Table of gap between filled and empty levels, maximum atomic spin moment and distance to the site's neighbours for ruthenium-doped crystals

The table below lists the gap between filled and empty levels, maximum atomic spin moment and distance to the site's neighbours of 10 ruthenium-doped crystals, all calculated with PBEsol in VASP 6.6.1.

| crystal | crystal structure | defect | gap between filled and empty levels (eV) | max. spin moment of an atom (μB) | mean distance to neighbours (Å) |
|---|---|---|---|---|---|
| LiNbF6 | R-3 | Ru-doped, cell of 32 atoms | 1.39 | 2.062 | 1.87 |
| LaTaO4 | Cmc2_1 | Ru-doped, cell of 24 atoms | 0.46 | 1.846 | 1.95 |
| NaRhO2 | R-3m | Ru-doped, +0.75% biaxial strain in the (0001) plane, cell of 28 atoms | 0.12 | 0.632 | 2.06 |
| TaNbO5 | Pmc2_1 | Ru-doped, cell of 28 atoms | 0.07 | 0.572 | 1.88 |
| ZnS | P6_3mc | Ru-doped, cell of 48 atoms | 0.00 | 1.183 | 2.30 |
| AlFeBi2O6 | R3 | Ru-doped, cell of 40 atoms | 0.00 | 3.894 | 2.02 |
| YVO4 | I4_1/amd | Ru-doped, cell of 36 atoms | 0.00 | 0.603 | 1.81 |
| AlGa2In2P5 | R3m | Ru-doped, cell of 30 atoms | 0.00 | 0.402 | 2.27 |
| TiVAl2O6 | R-3 | Ru-doped, cell of 40 atoms | 0.00 | 2.114 | 2.07 |
| GaCuSe2 | I-42d | Ru-doped, cell of 32 atoms | 0.00 | 0.550 | 2.37 |

Of all the crystals here, Ru-doped AlFeBi2O6 has the largest maximum atomic spin moment (3.894 μB) and Ru-doped AlGa2In2P5 the smallest (0.402 μB). Knowing the maximum atomic spin moment of a crystal here tells you little about its distance to the site's neighbours. Split the table in two. The 3 crystals that contain aluminium average 2.137 μB in maximum atomic spin moment, the others 1.064 μB.